# Table of crystals of space group Pmm2 with their transverse speed of sound, lattice parameter c and Fermi velocity

The table below lists the transverse speed of sound, lattice parameter c and Fermi velocity of 7 crystals of space group Pmm2, all calculated with PBE in CP2K 2026.2.

```
crystal  transverse speed of sound (km/s)   c (Å)  mean Fermi velocity (×10⁵ m/s)
Ta2SiGe                             2.137  5.0423                             6.7
GeSn2Pb                             1.750  6.5801                             5.9
PdIrSi2                             2.725  5.0952                             5.4
PtIrWMo                             3.135  4.9001                             5.3
Al3Ir                               2.325  4.6049                             4.9
TiAl3                               4.371  4.9378                             4.4
TiVGe2                              2.882  5.0885                             3.8
```

Of all the crystals listed, TiAl3 has the highest transverse speed of sound and GeSn2Pb the lowest transverse speed of sound: 4.371 km/s and 1.750 km/s, respectively. As a rule, a higher Fermi velocity goes along with a lower transverse speed of sound in this table, though it doesn't hold for every pair. Ta2SiGe and GeSn2Pb go against it. The Fermi velocity of Ta2SiGe is higher than that of GeSn2Pb (6.7 ×10⁵ m/s and 5.9 ×10⁵ m/s), but the transverse speed of sound of Ta2SiGe is higher: 2.137 km/s compared with 1.750 km/s. The mean transverse speed of sound is 2.256 km/s among the 3 crystals that contain germanium and 3.139 km/s among the remaining ones.